Entries: 11 crystals of space group R3. Columns: net spin moments per atom, as calculated with PBE+U in VASP. The atomic mass column is taken from the formula and was not calculated.

| crystal | mean atomic mass (u) | net moment per atom (μB) |
|---|---|---|
| SrCr2BiO6 | 49.7 | 0.50 |
| Fe4B6O15 | 21.1 | 0.40 |
| KFeP3O9 | 23.7 | 0.29 |
| Sr11Gd3In3As12 | 92.4 | 0.24 |
| Fe3Co3B4O12 | 26.3 | 0.14 |
| MgVSb2O6 | 41.5 | 0.10 |
| Fe3AsO4F3 | 33.0 | 0.00 |
| Ni2BiSbO6 | 54.4 | 0.00 |
| GaCo2SbO6 | 40.5 | 0.00 |
| AlCo3B6O15 | 20.3 | 0.00 |
| Na2VTeO6 | 32.1 | 0.00 |

Of the entries, 3 contain antimony. Their net spin moment per atom averages 0.03 μB, that of the others 0.20 μB. This table shows no consistent relation between the net spin moment per atom and the mean atomic mass.